**Table of density and effective hole mass for crystals that contain nitrogen**

We computed the density and effective hole mass of 11 crystals that contain nitrogen with PW91 in SIESTA. The values are listed below.

```
crystal	structure	density (g/cm³)	hole mass (mₑ)
Y2Al3In3N8	R-3m	6.247	0.7
Rb2Ti2Au2PN3	Fmm2	4.950	0.6
ScGaN2	P3m1	4.465	0.7
InBN2	R3m	5.850	0.3
AlInB2N4	P3m1	4.771	0.8
InBN2	P3m1	5.859	0.3
GaAl3N4	P3m1	3.902	0.7
Al2In3BN6	P31m	5.490	0.4
Sc5Al2N7	I-4m2	3.323	5.8
ScInN2	P3m1	5.059	0.8
TaNbN2	Imm2	11.398	0.2
```

Among the crystals in the table, Sc5Al2N7 has the largest effective hole mass (5.8 mₑ) and TaNbN2 has the smallest effective hole mass (0.2 mₑ). In most cases, a larger effective hole mass goes together with a lower density. Y2Al3In3N8 is an exception to this trend: its effective hole mass is larger than that of Al2In3BN6 (0.7 mₑ against 0.4 mₑ), yet its density is higher (6.247 g/cm³ against 5.490 g/cm³).